## Calculated formation energy, volume per atom and density for crystals that contain tungsten

Using MACE 0.3.16 with MACE-MPA-0, the formation energy, volume per atom and density were calculated for 12 crystals that contain tungsten. The table shows the results. One column is not a calculated result: the mean atomic mass, which is fixed by the formula.

| crystal | formation energy (eV/atom) | volume per atom (Å³) | density (g/cm³) | mean atomic mass (u) |
|---|---|---|---|---|
| WMo (R-3m) | 0.39 | 16.33 | 14.2 | 140 |
| TiRu2W (Pmma) | -0.30 | 14.78 | 12.2 | 108 |
| ZrTaNb2W2 (Pmma) | 0.03 | 18.76 | 12.2 | 138 |
| Ni4W (I4/m) | -0.11 | 11.77 | 11.8 | 84 |
| HfTiWC (P-6m2) | -0.30 | 15.00 | 11.7 | 106 |
| MnCo4W3P4 (Pm) | -0.51 | 11.76 | 11.4 | 81 |
| Nb2WMo2 (Fmm2) | -0.04 | 16.72 | 11.2 | 112 |
| AlNi2W (Heusler) | -0.12 | 12.87 | 10.6 | 82 |
| WMo3C4 (Imm2) | -0.09 | 10.28 | 10.5 | 65 |
| Ta2W2Si7Ge (Pm) | -0.33 | 14.13 | 9.8 | 83 |
| Zr4W3MoSi8 (Pm) | -0.45 | 15.95 | 8.1 | 77 |
| TiWSi4 (F222) | -0.45 | 13.68 | 7.0 | 57 |

A higher mean atomic mass mostly goes with a higher density in this table. Nb2WMo2 goes against this tendency. Its mean atomic mass is higher than that of Ni4W (112 u against 84 u), yet its density, 11.2 g/cm³, is lower than the 11.8 g/cm³ of Ni4W. Although the atoms of Nb2WMo2 are heavier, Nb2WMo2 is less dense than Ni4W because they take up more room, 16.72 Å³ per atom against 11.77 Å³. Density is mean atomic mass divided by volume per atom, so the extra volume outweighs the extra mass. These results say nothing about whether every crystal listed can actually be made. Some are known only on paper.